Table of distance to the site's neighbours, substitution energy and maximum gap near the Fermi level for point defects in crystals that contain silicon

Using the unnamed code and r2SCAN, the distance to the site's neighbours, substitution energy and maximum gap near the Fermi level were calculated for 10 point defects in crystals that contain silicon, as listed in the table below.

| crystal | crystal structure | defect | mean distance to neighbours (Å) | substitution energy (eV) | max. gap near the Fermi level (eV) |
|---|---|---|---|---|---|
| BaCuSi2P3 | P2_1/m | Pb-doped, cell of 28 atoms | 2.63 | 1.614 | 0.668 |
| Si2Ge3Sn | Cm | Sb-doped, cell of 36 atoms | 2.62 | 0.948 | 0.431 |
| SiS2 | I-42d | Bi-doped, cell of 48 atoms | 2.59 | 2.800 | 1.813 |
| Si5Ge3 | P-43m | As-doped, cell of 64 atoms | 2.43 | 0.534 | 0.742 |
| Si5SnC6 | P3m1 | P-doped, cell of 48 atoms | 2.18 | 2.234 | 0.422 |
| SiGeSnN4 | P2_1/m | Ce-doped, cell of 28 atoms | 2.17 | -2.620 | 1.346 |
| Mg2SiO4 | P-3m1 | In-doped, cell of 42 atoms | 2.04 | 7.743 | 4.834 |
| Th2SiGeO8 | I-4m2 | In-doped, cell of 48 atoms | 2.01 | 3.642 | 4.810 |
| SrSiO3 | cubic perovskite | Sn-doped, cell of 40 atoms | 2.00 | 3.025 | 3.304 |
| MgSiN2 | Pna2_1 | B-doped, cell of 32 atoms | 1.61 | 3.957 | 4.340 |

Of all the crystals listed, In-doped Mg2SiO4 comes out with the highest substitution energy (7.743 eV), while Ce-doped SiGeSnN4 has the lowest (-2.620 eV). In general, where the maximum gap near the Fermi level is larger, the substitution energy is higher too, with some exceptions. Ce-doped SiGeSnN4 and P-doped Si5SnC6 go against this: Ce-doped SiGeSnN4 has a maximum gap near the Fermi level of 1.346 eV and P-doped Si5SnC6 one of 0.422 eV, but the substitution energy is -2.620 eV for Ce-doped SiGeSnN4 and 2.234 eV for P-doped Si5SnC6, so that of Ce-doped SiGeSnN4 is lower. Splitting the table helps here: 3 crystals contain oxygen, with a mean substitution energy of 4.803 eV, against 1.352 eV for the others. Defect energies are given for neutral defects, with atoms exchanged with the pure elements.